### Computed values of minimum direct gap, energy above the bulk and mean nearest-neighbour distance: sheets that contain selenium

For each of 11 sheets that contain selenium, the table gives minimum direct gap, energy above the bulk and mean nearest-neighbour distance. The values come from calculations with PBE+D4, carried out in CP2K 2026.2.

| crystal | form | minimum direct gap (eV) | energy above the bulk (J/m²) | mean nearest-neighbour distance (Å) |
|---|---|---|---|---|
| Sb2Te2Se | 3 layers | 0.337 | 0.471 | 2.97 |
| Bi2SbAsTe5Se | single layer | 0.828 | 0.451 | 2.96 |
| Bi2Sb2Te3Se3 | 2 layers | 0.411 | 0.442 | 2.93 |
| BiSbTe2Se | 2 layers | 0.514 | 0.441 | 3.01 |
| Bi2TeSe2 | 2 layers | 0.580 | 0.422 | 2.94 |
| Bi2Te2Se | 2 layers | 0.604 | 0.421 | 3.06 |
| InSbSe3 | 2 layers | 0.839 | 0.407 | 2.78 |
| Bi4Te2Se3S | single layer | 1.116 | 0.379 | 2.94 |
| Ga2TeSe | 3 layers | 0.900 | 0.359 | 2.51 |
| GaSe | 2 layers | 1.522 | 0.353 | 2.46 |
| InSe | 2 layers | 1.109 | 0.312 | 2.67 |

InSe has the lowest energy above the bulk in the table, at 0.312 J/m². The highest energy above the bulk, 0.471 J/m², is found for Sb2Te2Se. The table shows a tendency for the minimum direct gap to be smaller in crystals whose energy above the bulk is higher. An exception is Bi2SbAsTe5Se: its energy above the bulk is higher than that of BiSbTe2Se (0.451 J/m² against 0.441 J/m²), but its minimum direct gap is larger (0.828 eV against 0.514 eV). Among the 5 crystals that contain antimony, the energy above the bulk averages 0.442 J/m². The other crystals average 0.374 J/m². Ga2TeSe and GaSe have nearly the same energy above the bulk (0.359 J/m² and 0.353 J/m²), but their minimum direct gap differs clearly: 0.900 eV and 1.522 eV.